**Surface energy and mean nearest-neighbour distance of films with (110) faces**

For 9 films with (110) faces, the surface energy and mean nearest-neighbour distance below were calculated with r2SCAN in the unnamed code.

```
crystal           crystal structure    film  surface energy (J/m²)  mean nearest-neighbour distance (Å)
BaB6(110)                     Pm-3m  12.0 Å                  2.756                                 1.91
RuO2(110)                    rutile  12.6 Å                  1.408                                 1.92
MgF2(110)                    rutile   9.8 Å                  0.793                                 1.94
Ta2CN(110)                   Cmc2_1  12.4 Å                  2.901                                 2.17
PtSi(110)                      Pnma   6.1 Å                  1.549                                 2.35
Al5Co2NiIr2(110)               P2/m  10.6 Å                  2.753                                 2.43
TiSi(110)                      Pnma   4.7 Å                  1.874                                 2.46
TiAlCoRu(110)                 F-43m  10.4 Å                  2.781                                 2.49
Nb8Sn(110)                   I4/mmm  13.9 Å                  2.614                                 2.80
```

The largest mean nearest-neighbour distance belongs to Nb8Sn(110), the smallest to BaB6(110). Surface energy and mean nearest-neighbour distance show no clear relation in this table.